The table summarizes PBE+D3(BJ) results from GPAW for the density, lattice parameter a and formation energy of 9 crystals of space group P-6m2 that contain nitrogen.

```
crystal	density (g/cm³)	a (Å)	formation energy (eV/atom)
WMoBr2N2	8.9	3.032	0.25
HgSiN2	7.3	3.425	1.18
BePbN2	7.1	3.448	1.24
CdSiN2	4.9	3.372	0.98
ZnSiN2	4.4	3.141	0.39
B4SbN3	3.4	2.983	1.19
B4AsN3	2.9	2.808	0.26
B4PN3	2.3	2.724	-0.22
B2PN	2.1	2.915	0.20
```

Looking down the table, the crystals with a higher density mostly show a larger lattice parameter a as well. Still, there are departures from the trend, such as WMoBr2N2 and BePbN2. Here WMoBr2N2 has the higher density, at 8.9 g/cm³ against 7.1 g/cm³, while its lattice parameter a is smaller, at 3.032 Å against 3.448 Å. At one end of the range sits BePbN2, with a lattice parameter a of 3.448 Å. At the other end is B4PN3, with 2.724 Å. The 4 crystals that contain boron have a mean lattice parameter a of 2.857 Å, compared with 3.284 Å for the rest.